Copper-doped crystals that contain phosphorus: change in volume per atom, distance to the site's neighbours and substitution energy

Below are 6 copper-doped crystals that contain phosphorus with their change in volume per atom, distance to the site's neighbours and substitution energy, all computed with PBE using VASP 6.6.1.

```
crystal    crystal structure                      defect  change in volume (%)  mean distance to neighbours (Å)  substitution energy (eV)
Mg2CdAsP                P3m1  Cu-doped, cell of 30 atoms                  -1.9                             2.47                      0.19
Li2FeCoP2              P-4m2  Cu-doped, cell of 24 atoms                  -1.8                             2.69                      1.09
Au2P3                   C2/m  Cu-doped, cell of 30 atoms                  -1.3                             2.28                      0.23
ZnSnAsP                 Pmm2  Cu-doped, cell of 32 atoms                  -1.0                             2.35                      0.76
ZrRuP                  P-62m  Cu-doped, cell of 27 atoms                  -0.2                             2.78                      0.84
CoP3                    Im-3  Cu-doped, cell of 32 atoms                   1.6                             2.34                      2.77
```

Cu-doped CoP3 has the highest substitution energy in the table (2.77 eV), and Cu-doped Mg2CdAsP has the lowest substitution energy (0.19 eV). In this table, a higher substitution energy usually comes with a larger change in volume per atom. The tendency fails for Cu-doped Li2FeCoP2 compared with Cu-doped ZnSnAsP. Its substitution energy is higher (1.09 eV against 0.76 eV), but its change in volume per atom is smaller (-1.8 % against -1.0 %). The defects are neutral, and their energies are for atoms exchanged with the pure elements.